Elemental crystals and their computed elastic constant C11, elastic constant C44, Poisson's ratio and elastic constant C33

The table lists elastic constant C11, elastic constant C44, Poisson's ratio and elastic constant C33 for 13 elemental crystals. All values were calculated with PBE in SIESTA.

```
crystal        C11 (GPa)  C44 (GPa)  Poisson's ratio  C33 (GPa)
Na (hcp)            14.3        3.2             0.30         18
Li (hcp)            25.5        5.5             0.29         35
Sn (I4/mmm)         48.5       16.8             0.42         44
Cd (hcp)            63.7        4.4             0.44         60
Mg (P6_3/mmc)       62.4       19.1             0.27         68
Te (P3_221)         51.2       40.3             0.27         74
Te (P3_121)         66.4       53.7             0.27         95
Al (P6_3/mmc)      126.5       27.0             0.32        113
Au (I4/mmm)        176.8       46.8             0.43        150
Ti (P6/mmm)        207.7       55.0             0.27        254
Be (hcp)           340.7      179.3             0.07        403
Ru (hcp)           570.9      182.3             0.24        651
C (I4/mmm)         897.2      432.0             0.11       1148
```

Crystals with a higher Poisson's ratio mostly have a lower elastic constant C44. The tendency does not hold for Au and Li. Au has a higher Poisson's ratio (0.43 vs. 0.29). Its elastic constant C44 is nonetheless higher (46.8 GPa vs. 5.5 GPa). A further exception is Sn compared with Na. The Poisson's ratio of Sn is higher: 0.42 versus 0.30. Its elastic constant C44 is still higher: 16.8 GPa versus 3.2 GPa. The Poisson's ratio ranges from 0.07 for Be to 0.44 for Cd.